## Calculated values of band gaps: crystals of space group Cm

Listed here are 17 crystals of space group Cm together with their band gaps, as calculated in GPAW at the HSE06@PBE level. The geometries come from an earlier relaxation with PBEsol. No calculation is needed for the mean atomic mass, which is determined by the formula.

```
crystal      mean atomic mass (u)  band gap (eV)
Y3AlO6                         39            5.5
Lu3AlO6                        65            5.3
AlInB4N6                       22            4.4
Nb3SbO10                       40            4.3
Zr2N2O                         45            2.9
Zn2GeO3                        42            2.4
Al2GaIn2N5                     42            2.2
CaGe2Sn3O6                     53            1.9
Ga3B3AsN5                      32            1.5
ZnCd4Se5                       91            1.5
CsNa3Se6                       68            1.5
ZnCd6Te6S                     110            1.4
ZnCd3Te2SeS                    96            1.3
Si5Ge3                         45            1.1
AlIn3As4                       84            0.9
MgZnPb3Te5                    135            0.8
Sn2Pb3Te4Se                   145            0.5
```

There is a broad tendency for the mean atomic mass to fall as the band gap rises, with some exceptions. Lu3AlO6 does not follow this pattern: its band gap is larger than that of Ga3B3AsN5 (5.3 eV against 1.5 eV), yet its mean atomic mass is higher (65 u against 32 u). The band gap ranges from 0.5 eV for Sn2Pb3Te4Se to 5.5 eV for Y3AlO6.